Below are longitudinal speed of sound and transverse speed of sound of 14 crystals of space group Pm that contain silicon. They come from PET-OMat-S calculations run in UPET 0.3.1. The formula of each crystal fixes its mean atomic mass. The calculations play no part in it.

\begin{tabular}{lrrr}
\hline
crystal & longitudinal speed of sound (km/s) & mean atomic mass (u) & transverse speed of sound (km/s) \\
\hline
CoPtSiGe & 4.98 & 88.68 & 2.6 \\
Ni3PdSiGe3 & 5.09 & 66.06 & 2.5 \\
Co3IrSi4 & 6.27 & 60.17 & 3.4 \\
V2Co3PtSi2 & 5.20 & 66.24 & 2.4 \\
Pd3PtSi4 & 5.17 & 78.34 & 2.6 \\
CoPdSiGe & 5.48 & 66.52 & 2.8 \\
Pt4SiGe3 & 4.01 & 128.29 & 1.9 \\
Co2Pd2SiGe & 5.05 & 71.90 & 2.4 \\
VPd2PtSi4 & 5.31 & 71.40 & 2.7 \\
PdIr3Si3Ge & 4.94 & 105.00 & 2.6 \\
ZrTi3Si3Ge & 6.91 & 48.96 & 3.9 \\
Zr2Hf4TiIrSi8 & 5.45 & 85.07 & 3.0 \\
PdPt2IrSi4 & 5.08 & 100.14 & 2.7 \\
CoNiSiGe & 5.94 & 54.59 & 3.1 \\
\hline
\end{tabular}

The highest longitudinal speed of sound belongs to ZrTi3Si3Ge. The lowest belongs to Pt4SiGe3. Sorting by the longitudinal speed of sound roughly sorts the crystals by the mean atomic mass in reverse. One exception involves Zr2Hf4TiIrSi8 and Ni3PdSiGe3. Of the two, Zr2Hf4TiIrSi8 has the higher longitudinal speed of sound, 5.45 km/s to 5.09 km/s. Its mean atomic mass, at 85.07 u, is higher than the 66.06 u of Ni3PdSiGe3. The longitudinal speed of sound decreases steadily along CoNiSiGe 5.94 km/s, CoPdSiGe 5.48 km/s, CoPtSiGe 4.98 km/s. Only one element changes, going down its group.